Crystals that contain cobalt: Debye temperature, shear modulus, Poisson's ratio and volume per atom

For 13 crystals that contain cobalt, the Debye temperature, shear modulus, Poisson's ratio and volume per atom were computed at the PET-OMat-S level in UPET and are listed here.

```
crystal      structure  elastic Debye temperature (K)  shear modulus (GPa)  Poisson's ratio  volume per atom (Å³)
Li6MnCoN4         I222                         691.51                   62           0.2237                   9.0
FeCoN2           P-4m2                         444.30                   48           0.4119                   9.5
CoNi2Cu            R3m                         451.28                   82           0.3086                  11.0
Co3PdSi4            R3                         503.16                   82           0.3182                  11.7
Co5RhMo2          Amm2                         494.51                  119           0.2815                  12.0
Al4Co3              Cm                         501.45                   66           0.2638                  13.0
Fe2CoAg           Pmmm                         314.14                   43           0.3268                  13.3
Co4RuSi10         R-3m                         497.22                   64           0.3254                  13.3
Co3Ir3W2          Amm2                         420.08                  157           0.2760                  13.4
Co2SiGe3         Pn-3m                         352.94                   46           0.3383                  14.6
Al3Co4SiGe4      I-42m                         366.36                   43           0.3450                  14.8
CoGe2         fluorite                         330.92                   45           0.3451                  15.1
Hf3ZnGa3Co2        P-6                         320.99                   64           0.2970                  15.9
```

In most cases, the crystals with the higher Poisson's ratio showed the lower shear modulus. CoNi2Cu and Li6MnCoN4 went against the tendency. The Poisson's ratio was higher for CoNi2Cu (0.3086) than for Li6MnCoN4 (0.2237), while the shear modulus of CoNi2Cu (82 GPa) was higher than that of Li6MnCoN4 (62 GPa).